The table lists basal-plane phonon-limited resistivity at 300 K, Drude plasma energy, electron mean free path at 300 K and mean nearest-neighbour distance for 10 elemental crystals, calculated with PBEsol in the unnamed plane-wave code.

```
crystal  structure  basal-plane phonon-limited resistivity at 300 K (μΩ cm)  Drude plasma energy (eV)  electron mean free path at 300 K (nm)  mean nearest-neighbour distance (Å)
Ca             hcp                                                        9                      3.18                                   29.6                               3.8492
Y         P6_3/mmc                                                       57                      3.62                                    2.7                               3.5028
Zr             hcp                                                       54                      4.15                                    3.1                               3.1528
Mg             hcp                                                        4                      7.71                                   26.2                               3.1465
Hf             hcp                                                       31                      4.24                                    5.1                               3.0938
Sn        I4_1/amd                                                        9                      9.15                                    9.1                               3.0195
Au            R-3m                                                        3                      8.68                                   30.9                               2.8658
Pt            R-3m                                                       13                      7.39                                    3.6                               2.7471
Pt          I4/mmm                                                        5                     10.13                                   10.2                               2.7012
Rh        P6_3/mmc                                                        7                      8.23                                    6.2                               2.6733
```

- Pt (I4/mmm) has the highest Drude plasma energy in the table, 10.13 eV, and Ca the lowest, 3.18 eV.
- The Drude plasma energy and the mean nearest-neighbour distance tend to move in opposite directions: a higher Drude plasma energy mostly comes with a smaller mean nearest-neighbour distance.
- The trend fails for Sn against Pt (R-3m). Drude plasma energy: 9.15 eV and 7.39 eV. Mean nearest-neighbour distance: 3.0195 Å and 2.7471 Å. So Sn has the higher Drude plasma energy, yet its mean nearest-neighbour distance is larger.